The table below lists the minimum optical phonon frequency, maximum zone-centre phonon frequency without LO shift and formation energy of 12 crystals of two elements, calculated with PET-MAD-S 1.6 in UPET 0.3.1.

| crystal | structure | min. optical phonon at Γ (cm⁻¹) | max. phonon at Γ, no LO shift (cm⁻¹) | formation energy (eV/atom) |
|---|---|---|---|---|
| MoC2 | P6_222 | −648.5 | 724 | 1.2298 |
| Ga5Hg | P-6m2 | −27.8 | 150 | 0.1728 |
| AgMo4 | Fmmm | 32.7 | 227 | 0.2090 |
| Si3Ge7 | R3m | 46.8 | 477 | 0.0064 |
| Ge3Sb5 | P4mm | 52.8 | 187 | 0.2081 |
| Ta3Sn | Pm-3n | 59.5 | 179 | −0.0802 |
| Li2S3 | Cmc2_1 | 64.1 | 481 | −0.8402 |
| Ru2B3 | P6_3/mmc | 106.8 | 723 | −0.3684 |
| NaBi | P4/mmm | 109.7 | 166 | −0.3919 |
| NbMo3 | R-3m | 131.9 | 225 | −0.0429 |
| TiSi | Pnma | 163.5 | 448 | −0.8015 |
| CaAl2 | cubic Laves | 183.6 | 328 | −0.3618 |

- The minimum optical phonon frequency tends to be lower where the formation energy is higher, although the trend is not strict.
- Not all crystals follow this pattern. The formation energy is higher for CaAl2 (−0.3618 eV/atom) than for Li2S3 (−0.8402 eV/atom), whereas the minimum optical phonon frequency of CaAl2 (183.6 cm⁻¹) is higher than that of Li2S3 (64.1 cm⁻¹).
- The formation energy ranges from −0.8402 eV/atom for Li2S3 to 1.2298 eV/atom for MoC2.

The table reports imaginary phonon frequencies as negative numbers. Where such a value occurs, the corresponding structure is not stable in this form.